# Crystals that contain tungsten and their calculated density of states near the Fermi level and formation energy

Calculations with CP2K at the PBE level supply the density of states near the Fermi level and formation energy of the 16 crystals that contain tungsten assembled in the table. The mean atomic mass requires no calculation, since it is fixed by the formula of each crystal.

| crystal | mean atomic mass (u) | DOS within 0.2 eV of the Fermi level (states/eV per atom) | formation energy (eV/atom) |
|---|---|---|---|
| CrW7 (C2/m) | 167 | 0.510 | 0.046 |
| WSi (WC type) | 106 | 0.320 | −0.035 |
| Nb2W3 (C2/m) | 147 | 0.509 | −0.051 |
| Ta2WMo3 (Amm2) | 139 | 0.506 | −0.086 |
| TiW4 (R-3m) | 157 | 0.459 | −0.086 |
| ZrW4C5 (P-6m2) | 89 | 0.345 | −0.188 |
| Ta2PtWSi4 (Pm) | 107 | 0.586 | −0.213 |
| WMoN (I4_1md) | 98 | 0.629 | −0.234 |
| Ta2WSi4Ge2 (C2) | 89 | 0.307 | −0.285 |
| ReWP4 (Cm) | 82 | 0.339 | −0.345 |
| NbWSi4 (C2/m) | 65 | 0.256 | −0.372 |
| VWMoSi6 (Fmm2) | 55 | 0.324 | −0.403 |
| WMo3N4 (P-6m2) | 66 | 0.364 | −0.440 |
| TiWN (P31m) | 82 | 0.423 | −0.876 |
| ZrNb2WN4 (Cm) | 65 | 0.278 | −0.976 |
| Hf2Nb2WN5 (Immm) | 80 | 0.411 | −1.109 |

- The data suggest that the mean atomic mass is generally higher in crystals whose density of states near the Fermi level is higher.
- A counterexample is provided by WMoN, whose density of states near the Fermi level is higher than that of TiW4 (0.629 states/eV per atom against 0.459 states/eV per atom) while its mean atomic mass is lower (98 u against 157 u).
- With almost matching densities of states near the Fermi level of 0.320 states/eV per atom and 0.324 states/eV per atom, WSi and VWMoSi6 nonetheless differ distinctly in mean atomic mass (106 u versus 55 u).
- At one end of the range of densities of states near the Fermi level stands WMoN with 0.629 states/eV per atom, at the other NbWSi4 with 0.256 states/eV per atom.